**Density, volume per atom and minimum direct gap across crystals that contain oxygen**

The table below collects the density, volume per atom and minimum direct gap for 16 crystals that contain oxygen, computed with TPSS in VASP. As for the mean atomic mass, that's read straight off the formula rather than computed.

| crystal | structure | density (g/cm³) | volume per atom (Å³) | minimum direct gap (eV) | mean atomic mass (u) |
|---|---|---|---|---|---|
| AgAu3O2 | R-3m | 11.313 | 17.88 | 1.1 | 121.80 |
| SrHf3O6 | R32 | 9.191 | 12.99 | 0.3 | 71.91 |
| Zr2TiPb3O9 | Pm | 7.854 | 14.04 | 2.7 | 66.39 |
| Ba2TaSbO6 | Fm-3m | 7.200 | 15.53 | 1.8 | 67.34 |
| HfTiSn2O6 | Fm-3m | 7.150 | 13.00 | 1.8 | 55.98 |
| Sr3Hf2SnO9 | P4/mmm | 7.004 | 13.95 | 3.4 | 58.84 |
| ZnO | rock salt | 6.824 | 9.90 | 2.2 | 40.69 |
| InCuO2 | R-3m | 6.222 | 14.03 | 0.7 | 52.59 |
| Cd2GeSn2O8 | C2/m | 6.011 | 14.09 | 0.8 | 50.99 |
| GeO2 | rutile | 5.940 | 9.75 | 1.3 | 34.88 |
| AlGaCu2O4 | P-3m1 | 5.634 | 10.60 | 2.1 | 35.97 |
| ZrGeO4 | Cmmm | 5.520 | 11.42 | 1.4 | 37.98 |
| SrO | rock salt | 4.947 | 17.39 | 3.5 | 51.81 |
| CaZn3O4 | I-42m | 4.683 | 13.31 | 1.5 | 37.53 |
| KNbO3 | P4mm | 4.448 | 13.44 | 2.3 | 36.00 |
| SnO2 | Fd-3m | 2.807 | 29.72 | 1.5 | 50.24 |

As a rough rule in this table, a higher mean atomic mass goes along with a higher density, with some exceptions. Not every pair fits. With 50.24 u, SnO2 has a higher mean atomic mass than GeO2 (34.88 u), and still its density of 2.807 g/cm³ is lower than that of GeO2, 5.940 g/cm³. The heavier atoms of SnO2 would push its density up, but they take up more room, 29.72 Å³ per atom against 9.75 Å³ for GeO2. Density is mean atomic mass over volume per atom, so SnO2 ends up less dense.